Here we have 17 elemental crystals. For each one the table gives the mean nearest-neighbour distance and Fermi velocity. These are calculated values, from revTPSS runs in VASP.

| crystal | mean nearest-neighbour distance (Å) | mean Fermi velocity (×10⁵ m/s) |
|---|---|---|
| Te (Pm-3m) | 3.1703 | 16.24 |
| In (bcc) | 3.2096 | 15.37 |
| Al (hcp) | 2.8201 | 14.63 |
| Au (bcc) | 2.8104 | 14.17 |
| Ge (I4_1/amd) | 2.6225 | 13.99 |
| Ag (P6_3/mmc) | 2.8563 | 13.66 |
| In (I4_1/amd) | 3.0295 | 13.49 |
| Os (hcp) | 2.6678 | 7.99 |
| Re (hcp) | 2.7292 | 5.80 |
| Mo (hcp) | 2.7465 | 5.20 |
| Tc (hcp) | 2.6942 | 5.10 |
| Co (fcc) | 2.4555 | 4.01 |
| Lu (fcc) | 3.4050 | 3.57 |
| Ca (P6_3/mmc) | 3.8899 | 3.12 |
| Ir (bcc) | 2.6643 | 2.98 |
| Ba (fcc) | 4.4490 | 2.46 |
| Ti (P6/mmm) | 2.6829 | 2.24 |

Look at the mean nearest-neighbour distance and Fermi velocity columns side by side. No clear trend appears in this set. Take Ge and Os. By mean nearest-neighbour distance they are almost twins, at 2.6225 Å and 2.6678 Å. By Fermi velocity they differ clearly, at 13.99 ×10⁵ m/s and 7.99 ×10⁵ m/s. In this set, Te has the highest Fermi velocity: 16.24 ×10⁵ m/s. Ti lies at the other end, with 2.24 ×10⁵ m/s.